I ran G0W0@PBE calculations in ABINIT 10.8.3 on 10 crystals of space group P-3m1 that contain sulfur, and the table below collects their band gaps. Before these calculations, all structures were relaxed with PBE+D3(BJ). The column for mean atomic mass is derived from each formula, not computed.

```
crystal  band gap (eV)  mean atomic mass (u)
WTeS              0.73                114.50
SnSeS             1.24                 76.58
PtSnS4            1.29                 73.67
HfSnS4            1.82                 70.91
MoSeS             1.06                 68.99
Sb2S3             0.56                 67.94
ZrHfS4            1.55                 66.33
In2S3             1.14                 65.16
ZrSnS4            1.59                 56.36
TiSnS4            1.12                 49.14
```

I find the largest band gap for HfSnS4 (1.82 eV) and the smallest for Sb2S3 (0.56 eV). In this table, the band gap and the mean atomic mass show no clear relation. Mean band gap: 1.41 eV for the 5 crystals that contain tin, 1.01 eV for all others.